We calculated formation energy and volume per atom for 11 crystals of two elements. The runs used PET-OMAD-S+D3(BJ) in UPET 0.3.1. Results are in the table.

```
crystal  structure  formation energy (eV/atom)  volume per atom (Å³)
BN        wurtzite                     −1.4350                  5.81
Ta3N5         Cmcm                     −1.1815                 12.50
BeS       wurtzite                     −1.1781                 13.80
SiS2     CdI2 type                     −0.8164                 16.75
SiS2         I-42d                     −0.7740                 20.22
SiS2        P3_221                     −0.6837                 19.92
SiC       wurtzite                     −0.3087                 10.17
Ge3N4       P6_3/m                     −0.2684                 12.21
Bi2Te3        R-3m                     −0.2192                 31.55
InN       wurtzite                     −0.0704                 15.23
SiC7         P-43m                      0.3998                  6.72
```

Knowing the formation energy of a crystal in this table does not help predict its volume per atom. The formation energy ranges from −1.4350 eV/atom for BN to 0.3998 eV/atom for SiC7.